Using tblite and GFN1-xTB, we determined the longitudinal speed of sound and Poisson's ratio of 12 crystals that contain silicon. The table summarizes these results.

```
crystal,longitudinal speed of sound (km/s),Poisson's ratio
SiGe7Sn4 (P3m1),4.073,0.39
SiGeSn2 (Imm2),4.319,0.35
SiSn (Pmma),4.715,0.35
SiSn (P-6m2),4.720,0.35
Si3Ge4Sn3 (Cm),4.737,0.32
Si5Sn3 (C2/c),5.377,0.32
Si5Ge6Sn (C2),5.534,0.29
Si3Sn (R3m),5.803,0.31
SiGe (Pm),5.938,0.29
SiGe (P-3m1),5.950,0.29
Si9Ge5 (Cm),6.487,0.28
TiSi3C4 (P3m1),9.640,0.30
```

Of the crystals listed, TiSi3C4 had the highest longitudinal speed of sound (9.640 km/s) and SiGe7Sn4 the lowest (4.073 km/s). A higher Poisson's ratio was, as a rule, accompanied by a lower longitudinal speed of sound. The comparison of TiSi3C4 with Si5Ge6Sn ran counter to this: a Poisson's ratio of 0.30 against 0.29 came with a longitudinal speed of sound of 9.640 km/s against 5.534 km/s, so the longitudinal speed of sound of TiSi3C4 was higher.